### Gallium-doped crystals that contain selenium: substitution energy, distance to the site's neighbours and change in volume per atom

The table below gives calculated substitution energy, distance to the site's neighbours and change in volume per atom for 7 gallium-doped crystals that contain selenium, obtained with PET-OMat-S as implemented in UPET 0.3.1.

<table>
<tr><th>crystal</th><th>crystal structure</th><th>defect</th><th>substitution energy (eV)</th><th>mean distance to neighbours (Å)</th><th>change in volume (%)</th></tr>
<tr><td>Mg2Zn4Se3S3</td><td>P3m1</td><td>Ga-doped, cell of 36 atoms</td><td>1.07</td><td>2.45</td><td>0.47</td></tr>
<tr><td>Cd2TeSe</td><td>P-4m2</td><td>Ga-doped, cell of 32 atoms</td><td>0.50</td><td>2.61</td><td>−0.66</td></tr>
<tr><td>Sn2SeS3</td><td>Ima2</td><td>Ga-doped, cell of 24 atoms</td><td>0.43</td><td>2.57</td><td>−1.64</td></tr>
<tr><td>Cd3TeSeS</td><td>P3m1</td><td>Ga-doped, cell of 36 atoms</td><td>0.74</td><td>2.52</td><td>−0.54</td></tr>
<tr><td>Zn2CdSe3</td><td>P3m1</td><td>Ga-doped, cell of 24 atoms</td><td>0.85</td><td>2.56</td><td>1.43</td></tr>
<tr><td>Zn3Hg2Se5</td><td>R3m</td><td>Ga-doped, cell of 30 atoms</td><td>0.58</td><td>2.52</td><td>0.67</td></tr>
<tr><td>NiCu2SnSe4</td><td>I-4</td><td>Ga-doped, cell of 32 atoms</td><td>−0.44</td><td>2.48</td><td>−1.60</td></tr>
</table>

- Across the set, change in volume per atom ranges from −1.64 % for Ga-doped Sn2SeS3 to 1.43 % for Ga-doped Zn2CdSe3.
- Sorting the table by change in volume per atom shows that the substitution energy is mostly higher where the change in volume per atom is larger, though not in every case.
- Ga-doped Zn2CdSe3 and Ga-doped Mg2Zn4Se3S3 go against this tendency. The change in volume per atom of Ga-doped Zn2CdSe3 is larger (1.43 % compared with 0.47 %), but its substitution energy, at 0.85 eV, is lower than the 1.07 eV of Ga-doped Mg2Zn4Se3S3.
- The 3 crystals that contain zinc have a mean change in volume per atom of 0.86 %. For the remaining entries the mean is −1.11 %.

Every defect in this data set is neutral, and the energies assume that atoms are exchanged with the pure elements.